**Crystals that contain magnesium compared by density, volume per atom and band gap**

For 13 crystals that contain magnesium, the density, volume per atom and band gap were calculated with VASP at the PBEsol level and are given in the table. The mean atomic mass depends only on the formula and is therefore not a calculated result.

```
crystal       structure  density (g/cm³)  mean atomic mass (u)  volume per atom (Å³)  band gap (eV)
Mg5In               R32            2.927                  39.4                  22.3           0.00
SrMgMn2O5          Pmmm            4.861                  33.5                  11.5           0.00
Mg2SnO4            Imma            4.729                  33.0                  11.6           2.66
Mg5Zn5Ag2            Pm            5.218                  55.3                  17.6           0.00
MgCd3Cu2O6         P3m1            6.016                  48.7                  13.4           0.00
Mg5ZnS6          P4/mmm            3.068                  31.6                  17.1           1.23
MgHgAsBr           P3m1            5.241                  94.9                  30.1           0.00
Mg2Ge2SbAs2P         C2            4.064                  62.1                  25.4           0.65
Mg2Pb2SeS3         P3m1            4.615                  79.8                  28.7           1.54
Mg3AsP            P-42m            2.653                  35.8                  22.4           0.77
La2MgNi2         P4/mbm            6.430                  83.9                  21.7           0.00
MgSn2P2            R-3m            4.926                  64.7                  21.8           0.00
Mg4TeSeS2          P2/m            3.793                  46.0                  20.1           0.74
```

Crystals with a higher mean atomic mass mostly also have a larger volume per atom. One exception is Mg5Zn5Ag2. Its mean atomic mass is higher than that of Mg3AsP (55.3 u against 35.8 u), but its volume per atom, 17.6 Å³, is smaller than that of Mg3AsP, 22.4 Å³. The same kind of exception occurs for La2MgNi2 and Mg2Ge2SbAs2P. Although La2MgNi2 has the higher mean atomic mass of the two (83.9 u against 62.1 u), its volume per atom is smaller: 21.7 Å³ against 25.4 Å³. The volume per atom ranges from 11.5 Å³ for SrMgMn2O5 to 30.1 Å³ for MgHgAsBr. The mean volume per atom is 12.2 Å³ for the 3 crystals that contain oxygen and 22.7 Å³ for all other crystals in the table. These results do not indicate whether every listed crystal can be made. Some of the crystals exist only on paper.